This table holds work function and surface energy for 13 films with (100) faces. The calculations used PBEsol as implemented in SIESTA.

```
crystal,crystal structure,film,work function (eV),surface energy (J/m²)
ZrAl3(100),I4/mmm,10.0 Å,4.03,1.931
Pt2SiSn(100),Pmn2_1,3.6 Å,4.32,1.246
TiPtSi2(100),Pmn2_1,6.0 Å,4.55,1.433
CoNiSi4(100),P4/nmm,3.8 Å,4.59,1.808
TiSi2(100),Fddd,3.6 Å,3.75,2.311
Sc3In2N5(100),C2/m,18.4 Å,4.92,2.556
In4NiAg(100),I422,13.3 Å,3.84,0.784
CuW(100),P4/nmm,7.9 Å,3.66,3.136
TiPt(100),Pmma,6.9 Å,3.79,2.287
Y3Ru(100),Pnma,10.8 Å,1.95,1.299
BaAl4(100),I4/mmm,18.1 Å,3.10,0.941
ZrCuSi2(100),P4/nmm,5.5 Å,4.08,2.279
LaAgSb2(100),P4/nmm,8.8 Å,3.73,1.073
```

Knowing the surface energy of a crystal here does not tell much about its work function. Of all crystals here, CuW(100) has the highest surface energy (3.136 J/m²) and In4NiAg(100) the lowest surface energy (0.784 J/m²).